# Computed mean nearest-neighbour distance, electron affinity and surface energy: films that contain indium

For 9 films that contain indium, mean nearest-neighbour distance, electron affinity and surface energy were calculated with PBE+D3(BJ) in CP2K and are tabulated below.

```
crystal	crystal structure	film	mean nearest-neighbour distance (Å)	electron affinity (eV)	surface energy (J/m²)
AlGaInSb3(11-20)	P3m1	4.4 Å	2.68	3.73	0.527
AlGa2In3As3P3(10-10)	P31m	18.5 Å	2.46	3.92	0.558
In5SbAs2P2(100)	Imm2	4.4 Å	2.59	3.53	0.559
InAs(110)	zinc blende	8.6 Å	2.65	4.07	0.636
InP(110)	zinc blende	12.6 Å	2.55	4.23	0.812
In2Si2O7(110)	C2/m	5.1 Å	1.73	5.51	1.091
In2O3(0001)	R-3c	4.9 Å	2.06	4.59	1.363
InN(11-20)	wurtzite	5.4 Å	2.12	4.88	1.581
AlInO3(001)	C2/m	11.7 Å	1.84	5.64	1.676
```

The largest electron affinity belongs to AlInO3(001) (5.64 eV), the smallest to In5SbAs2P2(100) (3.53 eV). A larger electron affinity mostly goes with a higher surface energy. Compared with In5SbAs2P2(100), AlGaInSb3(11-20) has a larger electron affinity (3.73 eV, 3.53 eV) and still a lower surface energy (0.527 J/m², 0.559 J/m²). For the 3 entries that contain oxygen, the mean electron affinity comes to 5.25 eV, compared with 4.06 eV for the rest.